This table holds calculated work function and density of states near the Fermi level for 11 films that contain strontium. The method is LDA, and the program is VASP 6.6.1. Structure relaxation was done separately, with PBEsol.

| crystal | crystal structure | film | work function (eV) | DOS within 0.2 eV of the Fermi level (states/eV per atom) |
|---|---|---|---|---|
| Sr2N(11-20) | R-3m | 5.7 Å | 2.5 | 0.63 |
| BaSrSi4(100) | I-4m2 | 9.0 Å | 3.2 | 0.40 |
| SrAl2(11-20) | P6/mmm | 13.9 Å | 3.9 | 0.77 |
| SrNiCuAs2(100) | I-4m2 | 8.3 Å | 4.0 | 0.44 |
| SrPtGe3(100) | I4mm | 6.7 Å | 4.2 | 0.49 |
| SrRu2As2(100) | I4/mmm | 6.3 Å | 4.2 | 0.64 |
| SrCo2P2(101) | I4/mmm | 7.1 Å | 4.4 | 0.54 |
| SrAg2As2(100) | P4/nmm | 6.6 Å | 4.4 | 0.49 |
| SrNi2GeAs(101) | – | 8 Å, Ge at the surface | 4.6 | 0.45 |
| SrNi2SbAs(101) | – | 8 Å, Sb at the surface | 4.6 | 0.76 |
| SrNi2As2(101) | – | 8 Å, As at the surface | 4.6 | 0.60 |

Between the density of states near the Fermi level and the work function there is no clear pattern here. Split the table: 6 crystals contain arsenic. Their mean work function is 4.4 eV, against 3.6 eV for the rest. Sr2N(11-20) and SrRu2As2(100) have nearly the same density of states near the Fermi level, 0.63 states/eV per atom and 0.64 states/eV per atom, but clearly different work functions: 2.5 eV against 4.2 eV.